### Overview of change in volume per atom, distance to the site's neighbours and maximum gap near the Fermi level in point defects in crystals that contain gallium

We ran r2SCAN calculations in the unnamed plane-wave code for 7 point defects in crystals that contain gallium, and the table shows the resulting change in volume per atom, distance to the site's neighbours and maximum gap near the Fermi level.

<table>
<tr><th>crystal</th><th>crystal structure</th><th>defect</th><th>change in volume (%)</th><th>mean distance to neighbours (Å)</th><th>max. gap near the Fermi level (eV)</th></tr>
<tr><td>AlGaO3</td><td>R32</td><td>Hg-doped, cell of 40 atoms</td><td>3.69</td><td>2.218</td><td>3.326</td></tr>
<tr><td>Li2AlGaO4</td><td>C222_1</td><td>Zn-doped, cell of 32 atoms</td><td>2.64</td><td>2.032</td><td>4.092</td></tr>
<tr><td>YGaO3</td><td>Pnma</td><td>Se-doped, cell of 40 atoms</td><td>4.58</td><td>2.477</td><td>3.645</td></tr>
<tr><td>Al3GaIn2N6</td><td>P3m1</td><td>P-doped, cell of 36 atoms</td><td>3.82</td><td>2.272</td><td>1.532</td></tr>
<tr><td>AlGa3Sb2P2</td><td>Cm</td><td>Se-doped, cell of 32 atoms</td><td>-0.88</td><td>2.588</td><td>0.347</td></tr>
<tr><td>Al3Ga4Sb7</td><td>Cm</td><td>Te-doped, cell of 42 atoms</td><td>1.14</td><td>2.770</td><td>0.890</td></tr>
<tr><td>GaAl3As4</td><td>Amm2</td><td>Si-doped, cell of 64 atoms</td><td>-0.14</td><td>2.400</td><td>1.405</td></tr>
</table>

If you sort by distance to the site's neighbours, Te-doped Al3Ga4Sb7 comes out on top with 2.770 Å, while Zn-doped Li2AlGaO4 sits at the bottom with 2.032 Å. There is a general trend in the table for the maximum gap near the Fermi level to be smaller where the distance to the site's neighbours is larger. An example that goes the other way: the distance to the site's neighbours of Se-doped YGaO3 (2.477 Å) is larger than that of P-doped Al3GaIn2N6 (2.272 Å), and still Se-doped YGaO3 has a larger maximum gap near the Fermi level, 3.645 eV compared with 1.532 eV. Of the crystals in the table, 3 contain oxygen. Their mean distance to the site's neighbours is 2.242 Å, while the rest average 2.507 Å.